## Maximum zone-centre phonon frequency without LO shift, estimated Vickers hardness and longitudinal speed of sound for a set of crystals of space group P-43m that contain nitrogen

Below are maximum zone-centre phonon frequency without LO shift, estimated Vickers hardness and longitudinal speed of sound of 8 crystals of space group P-43m that contain nitrogen, calculated with PET-OMAD-S using UPET 0.3.1.

```json
[
  {"crystal": "B4PN3", "max. phonon at Γ, no LO shift (cm⁻¹)": 1168.9, "estimated Vickers hardness (GPa)": 36.02, "longitudinal speed of sound (km/s)": 13.469},
  {"crystal": "AlB3N4", "max. phonon at Γ, no LO shift (cm⁻¹)": 1035.2, "estimated Vickers hardness (GPa)": 34.45, "longitudinal speed of sound (km/s)": 13.292},
  {"crystal": "InB3N4", "max. phonon at Γ, no LO shift (cm⁻¹)": 993.7, "estimated Vickers hardness (GPa)": 23.64, "longitudinal speed of sound (km/s)": 9.521},
  {"crystal": "Ga4PN3", "max. phonon at Γ, no LO shift (cm⁻¹)": 555.6, "estimated Vickers hardness (GPa)": 11.82, "longitudinal speed of sound (km/s)": 6.698},
  {"crystal": "Al4PN3", "max. phonon at Γ, no LO shift (cm⁻¹)": 567.7, "estimated Vickers hardness (GPa)": 10.82, "longitudinal speed of sound (km/s)": 9.233},
  {"crystal": "Al4P3N", "max. phonon at Γ, no LO shift (cm⁻¹)": 512.8, "estimated Vickers hardness (GPa)": 7.86, "longitudinal speed of sound (km/s)": 8.163},
  {"crystal": "Ga4As3N", "max. phonon at Γ, no LO shift (cm⁻¹)": 437.1, "estimated Vickers hardness (GPa)": 6.88, "longitudinal speed of sound (km/s)": 5.076},
  {"crystal": "In4PN3", "max. phonon at Γ, no LO shift (cm⁻¹)": 489.7, "estimated Vickers hardness (GPa)": 5.83, "longitudinal speed of sound (km/s)": 5.043}
]
```

Crystals with a higher maximum zone-centre phonon frequency without LO shift mostly have a higher estimated Vickers hardness as well. Compare Al4PN3 with Ga4PN3. Al4PN3 has the higher maximum zone-centre phonon frequency without LO shift, 567.7 cm⁻¹ against 555.6 cm⁻¹, and still its estimated Vickers hardness of 10.82 GPa is lower than the 11.82 GPa of Ga4PN3. The highest maximum zone-centre phonon frequency without LO shift in the table belongs to B4PN3, at 1168.9 cm⁻¹, and the lowest to Ga4As3N, at 437.1 cm⁻¹.